# Lattice parameter a, density and formation energy of crystals of space group Pmmm that contain sulfur

Here are 9 crystals of space group Pmmm that contain sulfur. We calculated their lattice parameter a, density and formation energy with PET-OMat-S, using UPET.

```
crystal,a (Å),density (g/cm³),formation energy (eV/atom)
Sn8Te7S,4.49,6.1,-0.297
Pb2TeS,4.41,7.6,-0.448
Sn2Pb2TeS3,4.29,6.4,-0.400
Cd8Te7S,4.28,6.8,-0.294
Ge2Sn2TeS3,4.08,5.1,-0.222
Ge4TeSe2S,4.02,5.4,-0.147
CdSnS2,3.99,5.3,-0.454
ZnSnS2,3.75,5.0,-0.410
NiS3,3.47,4.4,0.186
```

Now compare the lattice parameter a with the density. A larger lattice parameter a mostly comes with a higher density. The trend isn't perfect. Compare Sn8Te7S with Cd8Te7S. Lattice parameter a: 4.49 Å and 4.28 Å. Density: 6.1 g/cm³ and 6.8 g/cm³. So Sn8Te7S has the larger lattice parameter a, but its density is lower.

A caveat. Not all of these crystals may be makeable. This kind of calculation does not say. Some are known only on paper.